### Change in volume per atom and distance to the site's neighbours of point defects in crystals that contain platinum

This data set holds 11 point defects in crystals that contain platinum with their change in volume per atom and distance to the site's neighbours, all calculated with MACE-MPA-0 using MACE 0.3.16.

| crystal | crystal structure | defect | change in volume (%) | mean distance to neighbours (Å) |
|---|---|---|---|---|
| LaInPt | P-62m | 16.7% Pb | 0.845 | 3.29 |
| Al3Pt2 | P-3m1 | Sn-doped, cell of 45 atoms | 0.988 | 2.90 |
| PtTe | NiAs type | Mn-doped, cell of 32 atoms | 0.170 | 2.88 |
| Al3NiPtRh | P4mm | Cd-doped, cell of 24 atoms | 2.149 | 2.87 |
| Pt3Ru5 | C2 | 8.33% Au | 0.410 | 2.78 |
| FeNiPt2 | P4/mmm | Mn-doped, cell of 32 atoms | 0.316 | 2.71 |
| PtRu5 | Pmmn | 5% Ni | -0.691 | 2.68 |
| Al4NiPt3 | R3 | Li-doped, cell of 32 atoms | 0.808 | 2.67 |
| NiPtSi | Imm2 | Co-doped, +3% biaxial strain in the (110) plane, cell of 24 atoms | -0.107 | 2.63 |
| Al2Pt | antifluorite | Co-doped, cell of 24 atoms | -1.555 | 2.44 |
| PtS | P4_2/mmc | N-doped, +1.5% biaxial strain in the (001) plane, cell of 32 atoms | -1.348 | 2.15 |

Where the change in volume per atom was larger, the distance to the site's neighbours was mostly larger too. Not every pair followed it. Li-doped Al4NiPt3 had a larger change in volume per atom than Mn-doped PtTe (0.808 % against 0.170 %), but a distance to the site's neighbours of 2.67 Å, which was smaller than the 2.88 Å of Mn-doped PtTe. Another exception was found for Cd-doped Al3NiPtRh, which had a larger change in volume per atom than LaInPt with 16.7% Pb (2.149 % and 0.845 %) but a distance to the site's neighbours that was smaller (2.87 Å and 3.29 Å). Of all entries, LaInPt with 16.7% Pb had the largest distance to the site's neighbours, at 3.29 Å, and N-doped PtS the smallest, at 2.15 Å.